Calculated values of density, maximum zone-centre phonon frequency without LO shift, mean nearest-neighbour distance and minimum optical phonon frequency for crystals that contain molybdenum

Calculations with PET-OMAD-S in UPET supply the density, maximum zone-centre phonon frequency without LO shift, mean nearest-neighbour distance and minimum optical phonon frequency of 7 crystals that contain molybdenum, and the table collects the results.

```
crystal           density (g/cm³)  max. phonon at Γ, no LO shift (cm⁻¹)  mean nearest-neighbour distance (Å)  min. optical phonon at Γ (cm⁻¹)
Ti3Mo3C5 (Cm)               6.854                                   738                                 2.06                           166.52
AlMoB (Cmcm)                6.458                                   753                                 2.15                           180.27
VMoS5 (I4mm)                2.486                                   527                                 2.19                           -29.06
Ta4WMoC6 (P3m1)            13.916                                   707                                 2.20                           -55.86
WMoSe6 (Cmmm)               4.984                                   294                                 2.45                          -110.18
SrHfMo2P6 (Pma2)            6.217                                   435                                 2.48                          -174.72
MoSi2 (Cmcm)                6.284                                   370                                 2.57                           146.92
```

The two ends of the table in minimum optical phonon frequency are AlMoB, with 180.27 cm⁻¹, and SrHfMo2P6, with -174.72 cm⁻¹, the former having the highest minimum optical phonon frequency and the latter the lowest minimum optical phonon frequency. If we order the crystals by maximum zone-centre phonon frequency without LO shift, we see that those with a higher maximum zone-centre phonon frequency without LO shift mostly also have a higher minimum optical phonon frequency, though not in every case. Compare Ta4WMoC6 with MoSi2: Ta4WMoC6 has the higher maximum zone-centre phonon frequency without LO shift, 707 cm⁻¹ against 370 cm⁻¹, while its minimum optical phonon frequency of -55.86 cm⁻¹ is lower than the 146.92 cm⁻¹ of MoSi2.

Where a frequency in the table is negative, it should be read as an imaginary frequency. Such a mode tells us that the structure, as given here, is not stable.